**Volume per atom, band gap and density computed for a set of crystals that contain germanium**

The table lists the volume per atom, band gap and density of 8 crystals that contain germanium, calculated with r2SCAN+D3(BJ) in GPAW 26.7.0.

| crystal | structure | volume per atom (Å³) | band gap (eV) | density (g/cm³) |
|---|---|---|---|---|
| GeP | R-3m | 21.743 | 0.000 | 4.0 |
| Li3Ge | Fm-3m | 14.488 | 0.000 | 2.7 |
| GeC | Imm2 | 14.947 | 0.000 | 4.7 |
| GeSnSe4 | P-3m1 | 24.464 | 0.248 | 5.7 |
| GeSn2Se6 | P-31m | 25.169 | 0.635 | 5.7 |
| GeC | zinc blende | 11.868 | 1.905 | 5.9 |
| Ge3N4 | P6_3/m | 12.331 | 2.701 | 5.3 |
| GeC | wurtzite | 11.840 | 2.718 | 5.9 |

Crystals with a higher density mostly had a larger band gap as well. One exception was GeSnSe4: its density was higher than that of Ge3N4 (5.7 g/cm³ against 5.3 g/cm³), yet its band gap was smaller (0.248 eV against 2.701 eV).